Formation energy and density for a set of crystals of space group I4/mmm

The values below are calculated, not measured. They give the formation energy and density of 9 crystals of space group I4/mmm, from SevenNet-0 runs in SevenNet. The mean atomic mass needs no calculation. The formula fixes it.

| crystal | formation energy (eV/atom) | density (g/cm³) | mean atomic mass (u) |
|---|---|---|---|
| Mg2Ag | -0.1630 | 4.36 | 52.16 |
| SrIn4 | -0.2940 | 6.01 | 109.38 |
| HfCu2Si2 | -0.4293 | 8.44 | 72.35 |
| Na2HgSe2 | -0.7526 | 4.44 | 80.90 |
| Sr2Bi | -0.7877 | 5.28 | 128.07 |
| Zr2Pb3S7 | -0.8760 | 5.62 | 85.71 |
| SrO2 | -1.9140 | 4.56 | 39.87 |
| Ba3SeO2 | -2.2129 | 5.12 | 87.16 |
| Y2BiO2 | -2.7086 | 6.68 | 83.76 |

For these crystals, the formation energy and the density do not seem to be related. Of all crystals here, Mg2Ag has the highest formation energy. Its value is -0.1630 eV/atom. The lowest formation energy belongs to Y2BiO2, with -2.7086 eV/atom.